For 8 crystals of space group Fm-3m I calculated the densities with LDA, using VASP. The results are in the table. I took the mean atomic mass directly from the formula, as it did not come out of the calculations.

\begin{tabular}{lrr}
\hline
crystal & mean atomic mass (u) & density (g/cm³) \\
\hline
GaSi3 & 38 & 4.254 \\
V3Al & 45 & 5.705 \\
Cs2KYF6 & 51 & 4.360 \\
Li6NiCl8 & 26 & 2.644 \\
Mn6GaAgN2 & 54 & 8.672 \\
In3Au & 135 & 10.179 \\
Cs2LiYF6 & 48 & 5.063 \\
Cs2NaYF6 & 49 & 4.819 \\
\hline
\end{tabular}

Of all the crystals in the table, In3Au came out with the highest density, 10.179 g/cm³, while Li6NiCl8 came out with the lowest density, 2.644 g/cm³. There was a general tendency for a higher density to go with a higher mean atomic mass. V3Al and Cs2KYF6 did not fit this. The density of V3Al was higher (5.705 g/cm³ against 4.360 g/cm³), but its mean atomic mass was lower, 45 u against 51 u. V3Al had the lighter atoms, yet Cs2KYF6 was less dense. The reason was the larger volume per atom of Cs2KYF6, 19.3 Å³ compared with 13.1 Å³, since density is the mean atomic mass divided by the volume per atom. With only one element replaced by the next one down its group, the density went down each time (Cs2LiYF6 5.063 g/cm³, Cs2NaYF6 4.819 g/cm³, Cs2KYF6 4.360 g/cm³).

Calculations of this kind did not show whether all of these crystals can be made, and some of them exist only on paper.